## Work function and density of states near the Fermi level for a set of films with (110) faces

Calculations with optB88-vdW in CP2K 2026.2 were carried out for 11 films with (110) faces, and the resulting work function and density of states near the Fermi level are tabulated below. The calculations were performed on structures previously relaxed with r2SCAN.

| crystal | crystal structure | film | work function (eV) | DOS within 0.2 eV of the Fermi level (states/eV per atom) |
|---|---|---|---|---|
| NbAlRu2(110) | Heusler | 6.5 Å | 4.9 | 0.765 |
| LaIrP(110) | I4_1md | 8.7 Å | 3.7 | 0.530 |
| HfTiCN(110) | P4/mmm | 4.4 Å | 3.1 | 0.350 |
| MgNbPt2(110) | P4/mmm | 10.1 Å | 4.6 | 0.611 |
| AlPd(110) | P2_13 | 6.9 Å | 4.6 | 0.440 |
| TiRu2Si(110) | Heusler | 6.3 Å | 4.7 | 0.615 |
| ZrTiN2(110) | P4/mmm | 4.4 Å | 2.8 | 0.560 |
| NbO(110) | Pm-3m | 3.9 Å | 3.4 | 0.847 |
| Ir(110) | fcc | 8.1 Å | 5.3 | 1.192 |
| MgIr2Si(110) | Heusler | 4.2 Å | 4.6 | 0.732 |
| Nb8In(110) | I4/mmm | 13.9 Å | 4.8 | 1.182 |

As a rule, though not without exceptions, the work function is larger for those crystals whose density of states near the Fermi level is higher. Exceptions do occur. For NbO(110), a density of states near the Fermi level of 0.847 states/eV per atom is found together with a work function of 3.4 eV, and for MgNbPt2(110), a density of states near the Fermi level of 0.611 states/eV per atom together with a work function of 4.6 eV. Thus NbO(110) has the higher density of states near the Fermi level, but its work function is smaller. A second departure from the trend is seen for ZrTiN2(110) and AlPd(110). Here the higher density of states near the Fermi level is held by ZrTiN2(110), at 0.560 states/eV per atom as opposed to 0.440 states/eV per atom, whereas its work function of 2.8 eV is smaller than the value of 4.6 eV calculated for AlPd(110). Of the crystals listed, Ir(110) has the highest density of states near the Fermi level (1.192 states/eV per atom), while HfTiCN(110) has the lowest density of states near the Fermi level (0.350 states/eV per atom).